How crystals of space group R3 that contain oxygen compare in minimum direct gaps

None of the numbers below were measured. The minimum direct gaps of these 7 crystals of space group R3 that contain oxygen were calculated with PBEsol in Quantum ESPRESSO. The atomic positions and cell shapes come from an earlier relaxation with PBE. The mean atomic mass is not a calculated result. It follows directly from each crystal's formula.

```
crystal    minimum direct gap (eV)  mean atomic mass (u)
Li2TaPO6                       3.5                  32.2
CaSc2SnO6                      3.5                  34.5
Li2TaSbO6                      3.1                  41.3
LiTa2AgO6                      2.4                  57.3
MgCdSn2O6                      1.6                  47.0
LaYCr2O6                       1.4                  42.8
GaIn3O6                        1.2                  51.0
```

Here mean atomic mass and minimum direct gap pull in opposite directions. Where the mean atomic mass is higher, the minimum direct gap is usually smaller. The trend does not hold for LiTa2AgO6 and LaYCr2O6. With 57.3 u against 42.8 u, LiTa2AgO6 is the one whose mean atomic mass is higher, but its minimum direct gap is larger (2.4 eV against 1.4 eV). On average, the minimum direct gap is 3.0 eV for the 3 crystals that contain tantalum and 1.9 eV for the others.